Crystals with the wurtzite structure: formation energy, lattice parameter c and mean nearest-neighbour distance

Below are the formation energy, lattice parameter c and mean nearest-neighbour distance of 8 crystals with the wurtzite structure. They were calculated, not measured. The method was rev-vdW-DF2, and the program was Quantum ESPRESSO. The mean atomic mass depends only on the formula. It is not an output of the calculations.

<table>
<tr><th>crystal</th><th>formation energy (eV/atom)</th><th>c (Å)</th><th>mean atomic mass (u)</th><th>mean nearest-neighbour distance (Å)</th></tr>
<tr><td>HgI</td><td>-0.199</td><td>9.894</td><td>164</td><td>2.9726</td></tr>
<tr><td>SnSe</td><td>-0.307</td><td>6.143</td><td>99</td><td>2.8527</td></tr>
<tr><td>GeTe</td><td>0.071</td><td>6.166</td><td>100</td><td>2.8179</td></tr>
<tr><td>GeSe</td><td>-0.086</td><td>5.830</td><td>76</td><td>2.6098</td></tr>
<tr><td>HgF</td><td>-0.952</td><td>8.194</td><td>110</td><td>2.4300</td></tr>
<tr><td>AsS</td><td>0.296</td><td>5.145</td><td>53</td><td>2.3168</td></tr>
<tr><td>BeS</td><td>-1.231</td><td>5.659</td><td>21</td><td>2.1052</td></tr>
<tr><td>BN</td><td>-1.351</td><td>4.221</td><td>12</td><td>1.5654</td></tr>
</table>

No crystal in the table exceeds the lattice parameter c of HgI, which is 9.894 Å. None falls below that of BN, which is 4.221 Å. The table shows a tendency. A higher mean atomic mass usually comes with a larger lattice parameter c. Compare AsS with BeS. AsS has the higher mean atomic mass of the two, 53 u against 21 u. Its lattice parameter c is still smaller, 5.145 Å against 5.659 Å. This pair is an exception.